### Crystals of space group C2/m and their Debye temperature and shear modulus

For this table we took 11 crystals of space group C2/m and ran PBEsol calculations in GPAW 26.7.0 to get their Debye temperature and shear modulus. The mean atomic mass in the table was not a calculated result. It followed directly from the formula.

```
crystal,mean atomic mass (u),elastic Debye temperature (K),shear modulus (GPa)
Al3Cu,36,425.32,39.70
SrCaCd4P4,70,313.91,37.24
ReGe2,110,395.86,104.72
Rb4PdPtC4,69,215.02,16.22
Mg3BiAs,71,226.39,18.86
Mg,24,394.86,20.29
Ta2O5,63,262.41,24.72
NaLiS2,24,385.96,20.31
Sr2HfSnO6,57,470.94,79.92
NaLi2Y3S6,41,376.09,32.57
Pb6SeS5,124,226.67,32.40
```

As a tendency rather than a strict rule, the crystals with the higher shear moduli also had the higher Debye temperatures. An exception we marked was SrCaCd4P4. Its shear modulus of 37.24 GPa was higher than the 20.29 GPa of Mg, but its Debye temperature of 313.91 K came out lower than the 394.86 K of Mg. With almost equal shear moduli (32.57 GPa for NaLi2Y3S6, 32.40 GPa for Pb6SeS5), the two still differed clearly in Debye temperature, 376.09 K against 226.67 K.

We should keep in mind that calculations of this kind do not settle whether all of these crystals can be made. Some are known only on paper.